We calculated the density of states near the Fermi level and work function of 19 films with (100) faces. The method was PBE. The program was CP2K. The results are collected in the table below. Keep in mind how the structures were prepared. They were relaxed earlier with PBEsol.

```
crystal	crystal structure	film	DOS within 0.2 eV of the Fermi level (states/eV per atom)	work function (eV)
NiPtGe(100)	Pmmn	9.8 Å	0.56	4.8
PtGe(100)	Pnma	11.5 Å	0.33	4.8
Ti3TaAl6Ni2(100)	P2/m	13.5 Å	0.77	4.7
Cu2AuSn(100)	Ama2	6.5 Å	0.39	4.6
TaMo(100)	Cmmm	11.2 Å	1.16	3.9
RhO2(100)	rutile	4.5 Å	1.06	6.3
NiSi(100)	Pmmn	8.9 Å	0.38	4.9
TlCu2Se2(100)	I4/mmm	5.7 Å	0.51	5.0
CaNi2P2(100)	I4/mmm	5.8 Å	0.47	3.9
Al2Cu3(100)	C2/m	3.5 Å	0.38	4.4
NbVS4(100)	Cmmm	16.4 Å	0.72	5.2
ZrTiSi2(100)	Pmn2_1	5.5 Å	0.54	4.0
VMoGe4(100)	P2_1/m	18.9 Å	0.63	4.6
CoPdGe2(100)	P2_1	4.8 Å	0.82	4.6
Ni2CuSn(100)	Ama2	8.5 Å	0.67	4.7
Li2Au5(100)	C2/m	14.0 Å	0.27	4.6
CaCO(100)	I4mm	5.4 Å	0.68	2.6
Ta5Nb(100)	P2/m	5.7 Å	1.12	3.7
LaIrSi3(100)	I4mm	4.3 Å	0.63	4.2
```

The work function does not rise or fall in any clear way with the density of states near the Fermi level. For these crystals, the two seem unrelated. The work function is largest for RhO2(100). Its value is 6.3 eV. The work function is smallest for CaCO(100). Its value is 2.6 eV. Ni2CuSn(100) and CaCO(100) make an instructive pair. The density of states near the Fermi level is 0.67 states/eV per atom for Ni2CuSn(100) and 0.68 states/eV per atom for CaCO(100). The work function, however, is 4.7 eV for Ni2CuSn(100) and 2.6 eV for CaCO(100).